### A table of band gap, lattice parameter a and formation energy for crystals of space group P-3m1 that contain oxygen

I calculated the band gap, lattice parameter a and formation energy of 8 crystals of space group P-3m1 that contain oxygen with LDA, using GPAW, and the values are collected below. The band gaps here come from LDA, which usually gives values smaller than measured ones. The calculations say nothing about whether each of these crystals can actually be made. Some are known only on paper.

| crystal | band gap (eV) | a (Å) | formation energy (eV/atom) |
|---|---|---|---|
| LaYSc2O6 | 3.20 | 3.6119 | -3.8376 |
| LaLuSc2O6 | 3.01 | 3.5880 | -3.7941 |
| La2O3 | 3.74 | 3.8870 | -3.7239 |
| Sc2GaInO6 | 2.33 | 3.3251 | -2.8154 |
| Mg4ZnHgO6 | 1.29 | 3.0061 | -2.3350 |
| Al2Ge2O5 | 0.00 | 2.9427 | -2.0575 |
| Ga2Ge2O5 | 0.61 | 3.0661 | -1.4586 |
| In2Ge2O5 | 0.20 | 3.2977 | -1.3240 |

Of all entries, In2Ge2O5 shows the highest formation energy, at -1.3240 eV/atom, while the lowest formation energy belongs to LaYSc2O6, at -3.8376 eV/atom. In general, where the band gap is larger, the formation energy tends to be lower. This does not hold for La2O3 and LaYSc2O6. With 3.74 eV against 3.20 eV, La2O3 has the larger band gap, yet its formation energy is higher: -3.7239 eV/atom against -3.8376 eV/atom. Taking the 3 crystals that contain lanthanum separately, I get a mean formation energy of -3.7852 eV/atom. The other crystals average -1.9981 eV/atom. I see a steady rise in the formation energy along Al2Ge2O5 -2.0575 eV/atom, Ga2Ge2O5 -1.4586 eV/atom, In2Ge2O5 -1.3240 eV/atom, a series in which one element moves down its group.